Crystals of space group R-3c compared by elastic constant C44 and lattice parameter a

Below are 10 crystals of space group R-3c with their elastic constant C44 and lattice parameter a. The values come from PBEsol calculations in GPAW.

```
crystal	C44 (GPa)	a (Å)
ZrHgS3	27.5	6.5968
CdSe3C	12.1	6.3048
CdCS3	15.7	5.9809
InF3	35.5	5.3426
CdGeO3	79.6	5.2743
ZnSiO3	28.9	5.0290
NbAl5	99.6	5.0226
GaF3	66.5	4.9633
AlF3	73.2	4.9344
AlBO3	113.2	4.4847
```

There is a general tendency for the elastic constant C44 to decrease as the lattice parameter a increases. Compare CdGeO3 with GaF3: the lattice parameter a is 5.2743 Å and 4.9633 Å respectively, so CdGeO3 has the larger lattice parameter a, yet its elastic constant C44 is higher (79.6 GPa against 66.5 GPa).